Calculated density and lattice parameter c of crystals of space group C222 that contain silver

The table below gives the density and lattice parameter c of 7 crystals of space group C222 that contain silver. All values were calculated with PBEsol in Quantum ESPRESSO.

```
crystal,density (g/cm³),c (Å)
In2Ag5Au,11.307,5.830
Mg3Cu2Ag3,6.838,5.514
AgAuSn8,8.392,6.543
Mg3Cu3Ag2,6.537,5.482
Mg3CuAg4,7.106,5.595
AgAuPb8,11.555,6.789
Mg3Ag5,7.341,5.687
```

As a rule, the density is higher where the lattice parameter c is larger, though the rule is not strict. Compare AgAuSn8 with In2Ag5Au. The lattice parameter c of AgAuSn8 is larger (6.543 Å against 5.830 Å), while its density is lower (8.392 g/cm³ against 11.307 g/cm³), contrary to the tendency.